For 11 crystals that contain bismuth, the minimum direct gap and mean nearest-neighbour distance were calculated at the r2SCAN level using VASP 6.6.1. The results are collected in the following table. The mean atomic mass is not a result of the calculations. It follows directly from the chemical formula.

| crystal | structure | mean atomic mass (u) | minimum direct gap (eV) | mean nearest-neighbour distance (Å) |
|---|---|---|---|---|
| LaSc2BiO6 | P4/mmm | 53 | 2.30 | 2.1903 |
| AlBiO3 | P6_3/mmc | 57 | 2.01 | 1.9633 |
| KCaBi | P4/nmm | 96 | 1.55 | 3.3440 |
| NaZrTiBiO6 | Cm | 47 | 3.50 | 1.9720 |
| CuBiO2 | Pma2 | 76 | 1.25 | 1.9696 |
| Ba2TaBiO6 | Pmm2 | 76 | 2.68 | 2.1316 |
| RbK2BiF6 | Fm-3m | 49 | 4.96 | 2.5199 |
| K3Bi | P6_3/mmc | 82 | 0.44 | 3.6072 |
| BiSbS3 | R3m | 85 | 0.74 | 2.6582 |
| TaPb2BiO6 | Pmna | 90 | 0.25 | 2.1519 |
| Sr2NbBiO6 | Amm2 | 57 | 3.81 | 2.0297 |

Of all entries, RbK2BiF6 has the largest minimum direct gap (4.96 eV) and TaPb2BiO6 the smallest (0.25 eV). In general, the larger the minimum direct gap, the lower the mean atomic mass, although the trend is not strict. Compare KCaBi and K3Bi: the minimum direct gap is 1.55 eV for KCaBi and 0.44 eV for K3Bi, so KCaBi has the larger minimum direct gap. Its mean atomic mass, however, is higher: 96 u against 82 u.